Computed longitudinal speed of sound, mean nearest-neighbour distance and elastic constant C12 for a set of crystals of space group P-62m

For 12 crystals of space group P-62m, the longitudinal speed of sound, mean nearest-neighbour distance and elastic constant C12 were calculated with PET-OMat-S. The program used was UPET. The table below shows the results. Only the mean atomic mass does not come from the calculations. It is computed from the formula.

```
crystal      longitudinal speed of sound (km/s)  mean atomic mass (u)  mean nearest-neighbour distance (Å)  C12 (GPa)
Sc3Al3Ga2Ru                                6.00                    51                               2.6765       49.2
Ti3Ta3SiGe2                                5.42                    96                               2.6036      103.4
NbMoSi                                     6.82                    72                               2.5760      136.8
ScAuP                                      3.96                    91                               2.5728      104.7
HfIrSi                                     4.99                   133                               2.5796      134.6
YZnSi                                      4.95                    61                               2.7148       72.0
RuWSi                                      5.79                   104                               2.4465      174.9
Pd6Si2Ge                                   4.72                    85                               2.4903      159.7
Fe6SiSn2                                   4.36                    67                               2.4148      122.5
NbWSi                                      5.85                   102                               2.5804      157.1
Ti3Pt3Si2Ge                                5.01                    95                               2.5090      138.3
NiRuSi                                     5.97                    63                               2.4309      225.3
```

In general, the elastic constant C12 is lower where the mean nearest-neighbour distance is larger, although there are exceptions. The tendency does not hold for NbWSi and Fe6SiSn2. For NbWSi, the mean nearest-neighbour distance is 2.5804 Å and the elastic constant C12 is 157.1 GPa. For Fe6SiSn2, they are 2.4148 Å and 122.5 GPa. So NbWSi has the larger mean nearest-neighbour distance but the higher elastic constant C12. The highest elastic constant C12 in the table belongs to NiRuSi (225.3 GPa), and the lowest to Sc3Al3Ga2Ru (49.2 GPa).